### Point defects in crystals that contain selenium: distance to the site's neighbours, change in volume per atom and substitution energy

The table below lists the distance to the site's neighbours, change in volume per atom and substitution energy of 10 point defects in crystals that contain selenium, all calculated with PBE+D3(BJ) in GPAW 26.7.0.

| crystal | crystal structure | defect | mean distance to neighbours (Å) | change in volume (%) | substitution energy (eV) |
|---|---|---|---|---|---|
| Ga8Se7S | Cm | Ge-doped, cell of 32 atoms | 2.5041 | 0.72 | 1.55 |
| NbMoSe4 | P-6m2 | W-doped, cell of 24 atoms | 2.5403 | 0.34 | 0.35 |
| WMoSeS3 | P3m1 | Nb-doped, cell of 36 atoms | 2.4935 | 0.38 | −0.66 |
| Mo4Te3Se2S3 | P3m1 | Fe-doped, cell of 36 atoms | 2.5233 | −0.50 | 1.71 |
| Ga3InSe4 | P3m1 | Cl-doped, cell of 32 atoms | 2.6143 | 0.40 | 0.53 |
| Ga3Te2Se | C2/m | Fe-doped, cell of 36 atoms | 2.4822 | −0.77 | 1.84 |
| NbSeS | P-6m2 | Mo-doped, cell of 24 atoms | 2.4364 | −1.10 | 0.66 |
| PtSeS | P3m1 | Ti-doped, cell of 24 atoms | 2.5760 | 0.50 | −1.90 |
| TaMoSe4 | P-6m2 | Cl-doped, cell of 24 atoms | 2.5583 | −0.52 | −0.99 |
| Ga2SeS | P-6m2 | Bi-doped, cell of 32 atoms | 2.7076 | 2.72 | 2.58 |

Distance to the site's neighbours and change in volume per atom broadly move in the same direction in this set: a larger distance to the site's neighbours tends to come with a larger change in volume per atom. For Cl-doped TaMoSe4 and Ge-doped Ga8Se7S, the distance to the site's neighbours is 2.5583 Å and 2.5041 Å, and the change in volume per atom is −0.52 % and 0.72 %. Here the crystal with the larger distance to the site's neighbours has the smaller change in volume per atom, against the tendency. The distance to the site's neighbours ranges from 2.4364 Å for Mo-doped NbSeS up to 2.7076 Å for Bi-doped Ga2SeS.